The band gaps in the following table are calculated values. They were obtained with PBE+D3(BJ) in Quantum ESPRESSO for 6 crystals of space group I-42d. Before these calculations, the structures had been relaxed with another method, PBE. Unlike the other columns, the mean atomic mass comes straight from the formula and not from the calculations.

```
crystal,band gap (eV),mean atomic mass (u)
AlCuTe2,1.002,86
AgBO2,1.247,38
SnO2,2.259,50
GeS2,2.553,46
Zn2SiO4,2.669,32
LiBO2,7.340,12
```

With 7.340 eV, the band gap of LiBO2 is the largest in this table. The band gap of AlCuTe2, 1.002 eV, is the smallest. The band gap and the mean atomic mass tend to move in opposite directions in this table, although not every pair of crystals follows the pattern. Not every pair fits. Take SnO2 (band gap 2.259 eV, mean atomic mass 50 u) and AgBO2 (band gap 1.247 eV, mean atomic mass 38 u): SnO2 has the larger band gap, yet its mean atomic mass is higher.